Computed density and band gap of selected crystals that contain sulfur

The 13 crystals that contain sulfur in the following table were each treated with PBEsol in GPAW 26.7.0, and the table shows the calculated density and band gap.

```
crystal,structure,density (g/cm³),band gap (eV)
KNbS3,R3m,3.316,0.25
CaMn2S3,P-3m1,3.750,0.00
ZnS3,P-4m2,3.876,0.00
Cs4Ge3S3,Fmm2,3.970,0.00
ZnS,wurtzite,4.212,2.16
Zr3HfS8,I-42m,4.891,0.81
LuScS3,Pnma,5.108,1.47
Cd6TeSeS4,P3m1,5.256,0.00
Ge2TeS,Pm,5.309,0.00
Cd4Se3S,P3m1,5.498,0.58
Sr2CuSO6,I4/m,5.551,0.20
ZrHfS4,Pc,5.714,0.89
In2BiSbSe2S2,P2_1/m,6.434,0.00
```

Of the crystals in the table, In2BiSbSe2S2 has the highest density (6.434 g/cm³) and KNbS3 the lowest density (3.316 g/cm³). The density and the band gap do not appear to be related in any clear way for these crystals.